Crystals of space group I2_12_12_1: calculated mean nearest-neighbour distance and density

For 12 crystals of space group I2_12_12_1, the mean nearest-neighbour distance and density were calculated with MACE-MPA-0 using MACE, and the results are collected in the table below. The calculations do not produce the mean atomic mass, which is determined by the formula of each crystal.

| crystal | mean nearest-neighbour distance (Å) | density (g/cm³) | mean atomic mass (u) |
|---|---|---|---|
| ZrSeS | 2.4698 | 3.322 | 67.42 |
| MgGeAsP | 2.4335 | 3.537 | 50.71 |
| SiGe | 2.3938 | 3.851 | 50.36 |
| ZnSiSbP | 2.4111 | 4.349 | 61.55 |
| Si3Ge4Sn | 2.4481 | 4.401 | 61.69 |
| GaInAsP | 2.4776 | 4.807 | 72.61 |
| LaTiS2N | 2.3270 | 4.839 | 52.98 |
| GaAgSeS | 2.4265 | 5.003 | 72.16 |
| InAgSeS | 2.5660 | 5.101 | 83.43 |
| LaZrNO2 | 2.2005 | 6.344 | 55.23 |
| InAuSeS | 2.5091 | 6.628 | 105.71 |
| Zn2HgSe3 | 2.5694 | 6.745 | 94.71 |

Of the crystals listed, Zn2HgSe3 has the largest mean nearest-neighbour distance (2.5694 Å) and LaZrNO2 the smallest (2.2005 Å). There is a broad tendency for a higher mean atomic mass to go with a larger mean nearest-neighbour distance. ZnSiSbP and MgGeAsP go against this tendency. ZnSiSbP has the higher mean atomic mass (61.55 u against 50.71 u), yet its mean nearest-neighbour distance is smaller (2.4111 Å against 2.4335 Å). A second departure from the trend is found for GaAgSeS and Si3Ge4Sn. Although the mean atomic mass of GaAgSeS is higher (72.16 u compared with 61.69 u), its mean nearest-neighbour distance is smaller, at 2.4265 Å against 2.4481 Å for Si3Ge4Sn.